The following table summarises calculated ionisation energy, minimum direct gap and electron affinity for 8 films with (110) faces, obtained with PBE+D3 in CP2K 2026.2. Before these calculations, the structures were relaxed with a different method, PBE.

| crystal | crystal structure | film | ionisation energy (eV) | minimum direct gap (eV) | electron affinity (eV) |
|---|---|---|---|---|---|
| Cs2GaAgF6(110) | Fm-3m | 9.5 Å | 6.383 | 2.66 | 3.724 |
| Cs2LiCl3(110) | Cmcm | 4.2 Å | 5.867 | 4.53 | 1.340 |
| AlN(110) | zinc blende | 6.2 Å | 5.796 | 2.80 | 3.240 |
| AgPS3(110) | C2/m | 17.0 Å | 5.744 | 1.59 | 4.312 |
| AlAs(110) | zinc blende | 18.2 Å | 5.381 | 1.55 | 4.401 |
| Si2GeC(110) | Pmc2_1 | 12.0 Å | 4.917 | 0.96 | 4.053 |
| BaSe(110) | rock salt | 18.9 Å | 3.895 | 1.67 | 2.287 |
| NaLaO2(110) | I4_1/amd | 8.5 Å | 3.266 | 1.64 | 1.651 |

The electron affinity and the minimum direct gap broadly move in opposite directions. Where the electron affinity is larger, the minimum direct gap is usually smaller. The trend does not hold for every pair. For Cs2GaAgF6(110) the electron affinity is 3.724 eV, larger than the 1.651 eV of NaLaO2(110), but the minimum direct gap of Cs2GaAgF6(110) is 2.66 eV, which is larger than the 1.64 eV found for NaLaO2(110).